Using LAMMPS with Stillinger-Weber, we calculated the density, bulk modulus and shear modulus of 12 crystals that contain selenium, and the results are collected in the table. Mean atomic mass is not a calculated result but follows from the chemical formula. Calculations like these say nothing about whether all the crystals can be made. Some of them exist only on paper.

```
crystal         structure  density (g/cm³)  bulk modulus (GPa)  mean atomic mass (u)  shear modulus (GPa)
ZnHgSe2               R3m              7.0                  59                   106                22.44
Zn6Te5Se               C2              5.6                  60                    92                23.66
Cd2Hg2Te3Se           R3m              7.0                  45                   136                18.15
ZnCd2TeSeS         Pmn2_1              5.4                  60                    88                30.17
Hg6TeSe2S3             Cm              8.0                  57                   132                19.72
ZnCd2Hg3Te3Se3         Cm              7.0                  50                   126                20.63
Zn4Cd2Te2SeS3          Cm              5.1                  72                    76                31.93
Cd6Te2SeS3             Cm              5.4                  52                    92                29.65
Cd6Te2Se3S             Cm              5.7                  50                   100                27.29
Zn2Cd2HgSeS4           Cm              5.4                  70                    76                34.02
Zn6Te2SeS3           Pmm2              4.9                  88                    69                31.10
Zn5Hg3SeS7           P3m1              5.8                  84                    77                28.17
```

Values of shear modulus range from 18.15 GPa for Cd2Hg2Te3Se up to 34.02 GPa for Zn2Cd2HgSeS4. Mean atomic mass and shear modulus tend to move in opposite directions here: where the mean atomic mass is higher, the shear modulus is usually lower. For Zn2Cd2HgSeS4 (mean atomic mass 76 u, shear modulus 34.02 GPa) and Zn6Te2SeS3 (mean atomic mass 69 u, shear modulus 31.10 GPa), the tendency fails: the higher mean atomic mass belongs to Zn2Cd2HgSeS4, yet its shear modulus is higher.